**Minimum direct gap and mean nearest-neighbour distance of films that contain germanium**

This table holds calculated minimum direct gap and mean nearest-neighbour distance for 14 films that contain germanium. The method was PBEsol, run in the unnamed code.

| crystal | crystal structure | film | minimum direct gap (eV) | mean nearest-neighbour distance (Å) |
|---|---|---|---|---|
| CaCdGeP2(11-20) | P6_3mc | 4.0 Å | 0.70 | 2.43 |
| ZrGeO4(100) | C2/m | 16.9 Å | 3.64 | 1.85 |
| GeBi2Te2Se2(10-11) | R-3m | 3.6 Å | 0.32 | 2.76 |
| Ge2SnTe2Se(010) | Cm | 4.2 Å | 0.62 | 2.69 |
| Ge2BiSbTe5(010) | Cm | 6.1 Å | 0.67 | 2.76 |
| Ca2Ge3O8(110) | C2/m | 5.1 Å | 3.14 | 1.84 |
| Ge3TeSeS(11-20) | P3m1 | 4.0 Å | 1.12 | 2.53 |
| ScGe2SbTe5(010) | Cm | 8.9 Å | 0.42 | 2.78 |
| Hg5Ge3Pb2S5(11-20) | – | 9 Å, Pb at the surface | 0.95 | 2.54 |
| MgGeO3(10-11) | R-3 | 12.3 Å | 2.49 | 1.87 |
| GeSnTe2(11-20) | R3m | 6.4 Å | 0.56 | 2.76 |
| Si4Ge3SnC2(010) | Cm | 3.6 Å | 0.87 | 1.99 |
| ZnGeO3(100) | Pnma | 5.1 Å | 1.50 | 1.85 |
| LiGe2N3(110) | Cmc2_1 | 14.3 Å | 2.57 | 1.85 |

Here minimum direct gap and mean nearest-neighbour distance mostly move in opposite directions. A larger minimum direct gap usually comes with a smaller mean nearest-neighbour distance. Ge3TeSeS(11-20) is an exception. Its minimum direct gap is larger than that of Si4Ge3SnC2(010) (1.12 eV against 0.87 eV). Yet its mean nearest-neighbour distance is larger: 2.53 Å against 1.99 Å. The minimum direct gap ranges from 0.32 eV for GeBi2Te2Se2(10-11) to 3.64 eV for ZrGeO4(100).